# Table of volume per atom and density: crystals that contain palladium

The volume per atom and density of 13 crystals that contain palladium were computed in GPAW 26.7.0 at the PBEsol level and are listed here. The mean atomic mass comes from the chemical formula, not from the calculations.

| crystal | volume per atom (Å³) | density (g/cm³) | mean atomic mass (u) |
|---|---|---|---|
| AuPdBi4Sb4 (C222) | 26.78 | 10.086 | 162.63 |
| PdPtTe2 (P-3m1) | 21.14 | 10.931 | 139.18 |
| PdPtTe4 (P2_1/c) | 23.66 | 9.499 | 135.32 |
| AuPd5Sn6 (P-3m1) | 20.13 | 9.907 | 120.11 |
| PdPt3Se8 (R-3) | 19.27 | 9.503 | 110.29 |
| LiPdRhBi (F-43m) | 16.12 | 10.951 | 106.31 |
| ZrHfPdPtSi2 (Pmc2_1) | 15.95 | 10.885 | 104.56 |
| YPd3 (Cu3Au type) | 16.73 | 10.128 | 102.04 |
| CuPd2Sb (P-6m2) | 17.76 | 9.309 | 99.54 |
| PdPb2O3 (Immm) | 15.29 | 10.294 | 94.80 |
| TiAlAgPd (F-43m) | 15.32 | 7.834 | 72.28 |
| TiNi2PdGe4 (Pm) | 14.83 | 7.868 | 70.27 |
| Ca2PdO3 (Immm) | 12.98 | 5.003 | 39.10 |

The volume per atom and the mean atomic mass mostly rise together across the table. CuPd2Sb and LiPdRhBi run against this tendency: CuPd2Sb has the larger volume per atom (17.76 Å³ against 16.12 Å³), yet its mean atomic mass is lower, 99.54 u against 106.31 u. The volume per atom ranges from 12.98 Å³ for Ca2PdO3 to 26.78 Å³ for AuPdBi4Sb4.

Such calculations leave open whether all of these crystals can be made. A few exist only on paper.